## Table of Young's modulus and Poisson's ratio for crystals that contain aluminium

Young's modulus and Poisson's ratio of 12 crystals that contain aluminium, from MACE-MPA-0 calculations in MACE.

| crystal | Young's modulus (GPa) | Poisson's ratio |
|---|---|---|
| Sc3AlGaInN6 (Cm) | 282.12 | 0.26 |
| YAl3O6 (R3) | 247.63 | 0.28 |
| NbAl2Pt (I-4m2) | 156.93 | 0.36 |
| Al2CoCu (P2/m) | 151.34 | 0.31 |
| ScAlB2N4 (P1) | 131.26 | 0.33 |
| Zr6AlGaCo (P-6) | 119.57 | 0.32 |
| YSc2Al2As5 (R3m) | 95.09 | 0.30 |
| NdAlAu (P6_3/mmc) | 85.73 | 0.30 |
| AlGa3In2As3P3 (Cm) | 85.54 | 0.29 |
| AlGa2SbP2 (P3m1) | 83.68 | 0.29 |
| NbAlO4 (Pmma) | 65.22 | 0.27 |
| AlIn3Sb3As (R3m) | 50.36 | 0.32 |

Here, knowing Young's modulus says little about Poisson's ratio. The highest Poisson's ratio belongs to NbAl2Pt at 0.36, the lowest Poisson's ratio to Sc3AlGaInN6 at 0.26.